The table lists 10 point defects in crystals that contain silicon with their distance to the site's neighbours and change in volume per atom, calculated with CHGNet 0.3.0+D3(BJ) in the chgnet package.

| crystal | crystal structure | defect | mean distance to neighbours (Å) | change in volume (%) |
|---|---|---|---|---|
| In2Si2O7 | C2/m | Ge-doped, cell of 33 atoms | 1.7473 | 1.501 |
| Si3N4 | P31c | C-doped, cell of 28 atoms | 1.7555 | 0.594 |
| Si3Ge3N8 | P-6 | Al-doped, cell of 28 atoms | 1.8497 | 0.387 |
| BaSi6N8O | Imm2 | Ga-doped, cell of 32 atoms | 1.8511 | 2.199 |
| Si3GeO8 | Cmmm | Al-doped, cell of 24 atoms | 1.8730 | 1.899 |
| SiO2 | P6_322 | 25% Sb | 1.9739 | 10.919 |
| SiGe2Sn3N8 | C2/m | In-doped, cell of 28 atoms | 2.2011 | -0.247 |
| SiC | P6_3mc | 12.5% P | 2.2255 | 7.245 |
| SiSeS | P3m1 | Ga-doped, cell of 27 atoms | 2.4862 | 0.528 |
| SiSn | P3m1 | 8.33% Al | 2.6411 | 0.266 |

SiO2 with 25% Sb has the largest change in volume per atom (10.919 %) and In-doped SiGe2Sn3N8 the smallest change in volume per atom (-0.247 %). The distance to the site's neighbours does not follow the change in volume per atom in any clear way here.